Results for single layers: mean nearest-neighbour distance and band gap

Listed below are 8 single layers together with their mean nearest-neighbour distance and band gap. Each value comes from a calculation with vdW-DF-cx in VASP 6.6.1.

| crystal | mean nearest-neighbour distance (Å) | band gap (eV) |
|---|---|---|
| GeSb2Te3S | 2.87 | 0.326 |
| InSbSe3 | 2.77 | 0.722 |
| CdSnSe2 | 2.64 | 1.486 |
| GeSnO4 | 1.98 | 2.860 |
| ZrNCl | 2.33 | 1.906 |
| BN | 1.45 | 4.201 |
| CdSnS2 | 2.50 | 1.824 |
| GeSnTe4 | 2.85 | 0.000 |

The band gap and the mean nearest-neighbour distance mostly move in opposite directions. A crystal with a larger band gap usually has a smaller mean nearest-neighbour distance. One exception: GeSb2Te3S has a larger band gap than GeSnTe4 (0.326 eV against 0.000 eV), while the mean nearest-neighbour distance of GeSb2Te3S is larger (2.87 Å against 2.85 Å). Of the crystals in the table, GeSb2Te3S has the largest mean nearest-neighbour distance, at 2.87 Å, and BN has the smallest, at 1.45 Å.